The volume per atom and density of crystals of space group I-4m2 from calculation

Every value in the table below is a calculated one: MACE was used with MACE-MPA-0 to obtain the volume per atom and density of 13 crystals of space group I-4m2.

```
crystal,volume per atom (Å³),density (g/cm³)
Al3Ga2As5,23.5,4.201
B3SbP2,13.8,4.339
ErScP2O8,11.5,4.839
AlGa2N3,11.3,5.092
In5Bi2P3,31.4,5.733
NbAl2Ga,15.5,5.817
Ge2Sn3C,24.3,5.852
Ga3BiAs2,26.6,5.906
Ga3Bi2P,28.4,6.420
MnCrB2,8.1,6.606
LaCoAgGe2,19.3,7.759
Zr2Mo2CN,14.1,7.867
Cu2AgRu,14.1,9.920
```

In this table the density and the volume per atom show no clear relation to each other. It is useful to remember that density equals the mean atomic mass divided by the volume per atom. If the mass is given in u and the volume in Å³, the ratio times 1.6605 is the density in g/cm³. Cu2AgRu stands out with the highest density in the table (9.920 g/cm³), while the lowest density belongs to Al3Ga2As5 (4.201 g/cm³).

These results do not show that every crystal listed can be made. Some of them have so far existed only on paper.